The 15 antimony-doped crystals below are listed with their distance to the site's neighbours and change in volume per atom, computed by r2SCAN+D3(BJ) in VASP.

```json
[
  {"crystal": "HfSnSe2S2", "crystal structure": "P3m1", "defect": "Sb-doped, cell of 24 atoms", "mean distance to neighbours (Å)": 2.8816, "change in volume (%)": 0.13},
  {"crystal": "TiSnSe2S2", "crystal structure": "P3m1", "defect": "Sb-doped, cell of 24 atoms", "mean distance to neighbours (Å)": 2.6369, "change in volume (%)": 3.05},
  {"crystal": "Al2TeSe", "crystal structure": "P3m1", "defect": "Sb-doped, cell of 32 atoms", "mean distance to neighbours (Å)": 2.6290, "change in volume (%)": -1.31},
  {"crystal": "Ga2TeSe", "crystal structure": "P-6m2", "defect": "Sb-doped, cell of 32 atoms", "mean distance to neighbours (Å)": 2.6014, "change in volume (%)": -1.20},
  {"crystal": "TaW3Te2S6", "crystal structure": "P3m1", "defect": "Sb-doped, cell of 36 atoms", "mean distance to neighbours (Å)": 3.1628, "change in volume (%)": -0.77},
  {"crystal": "TaS2", "crystal structure": "R3m", "defect": "Sb-doped, cell of 24 atoms", "mean distance to neighbours (Å)": 2.8451, "change in volume (%)": 1.23},
  {"crystal": "MoSeS", "crystal structure": "P-6m2", "defect": "Sb-doped, cell of 36 atoms", "mean distance to neighbours (Å)": 2.7848, "change in volume (%)": 0.77},
  {"crystal": "SnC7", "crystal structure": "P-43m", "defect": "Sb-doped, cell of 32 atoms", "mean distance to neighbours (Å)": 1.9367, "change in volume (%)": 0.28},
  {"crystal": "ZrHf3Te4Se4", "crystal structure": "P3m1", "defect": "Sb-doped, cell of 36 atoms", "mean distance to neighbours (Å)": 2.8855, "change in volume (%)": -0.45},
  {"crystal": "W2Se3S", "crystal structure": "P3m1", "defect": "Sb-doped, cell of 24 atoms", "mean distance to neighbours (Å)": 2.6100, "change in volume (%)": 4.25},
  {"crystal": "Sn4SeS7", "crystal structure": "Pm", "defect": "Sb-doped, cell of 24 atoms", "mean distance to neighbours (Å)": 2.6470, "change in volume (%)": 0.44},
  {"crystal": "Hf2Se3S", "crystal structure": "Pm", "defect": "Sb-doped, cell of 24 atoms", "mean distance to neighbours (Å)": 2.8833, "change in volume (%)": -0.03},
  {"crystal": "NbSe2", "crystal structure": "P-6m2", "defect": "Sb-doped, cell of 36 atoms", "mean distance to neighbours (Å)": 2.8530, "change in volume (%)": -0.04},
  {"crystal": "ZrPtTeSe3", "crystal structure": "P3m1", "defect": "Sb-doped, cell of 24 atoms", "mean distance to neighbours (Å)": 2.6330, "change in volume (%)": -1.42},
  {"crystal": "Ga2AsN", "crystal structure": "P-4m2", "defect": "Sb-doped, cell of 32 atoms", "mean distance to neighbours (Å)": 2.6075, "change in volume (%)": 5.63}
]
```

Sb-doped TaW3Te2S6 has the largest distance to the site's neighbours in the table, 3.1628 Å. The smallest is that of Sb-doped SnC7, 1.9367 Å. No clear relation between distance to the site's neighbours and change in volume per atom appears in this table. Sb-doped W2Se3S and Sb-doped Sn4SeS7 have almost the same distance to the site's neighbours (2.6100 Å and 2.6470 Å) but clearly different change in volume per atom (4.25 % and 0.44 %). For the 4 members that contain tin, the mean distance to the site's neighbours is 2.5255 Å. For all other members it is 2.7723 Å.